## Films with (10-10) faces: electron affinity, ionisation energy and band gap

The following table holds 6 films with (10-10) faces. For each of them the electron affinity, ionisation energy and band gap were calculated with PBEsol, and the program used was VASP.

| crystal | crystal structure | film | electron affinity (eV) | ionisation energy (eV) | band gap (eV) |
|---|---|---|---|---|---|
| GaN(10-10) | – | 14 Å, Ga at the surface | 4.132 | 5.8 | 1.6 |
| SiC(10-10) | P6_3mc | 8.0 Å, H-capped | 2.376 | 5.0 | 2.6 |
| Mg2Zn3CdO6(10-10) | P31m | 5.0 Å | 3.959 | 5.8 | 1.8 |
| Zn2TeO(10-10) | – | 7 Å, O at the surface | 4.348 | 5.4 | 1.1 |
| ScIn3N4(10-10) | – | 12 Å, Sc at the surface | 2.928 | 3.6 | 0.7 |
| HgTe(10-10) | wurtzite | 15.9 Å | 4.663 | 4.8 | 0.2 |

Of all the crystals in the table, SiC(10-10) has the largest band gap, 2.6 eV, and HgTe(10-10) the smallest, 0.2 eV. The electron affinity and the band gap tend to move in opposite directions: crystals with a larger electron affinity usually have a smaller band gap. GaN(10-10) and ScIn3N4(10-10) go against this. Although GaN(10-10) has the larger electron affinity of the two (4.132 eV and 2.928 eV), its band gap of 1.6 eV is larger than the 0.7 eV of ScIn3N4(10-10).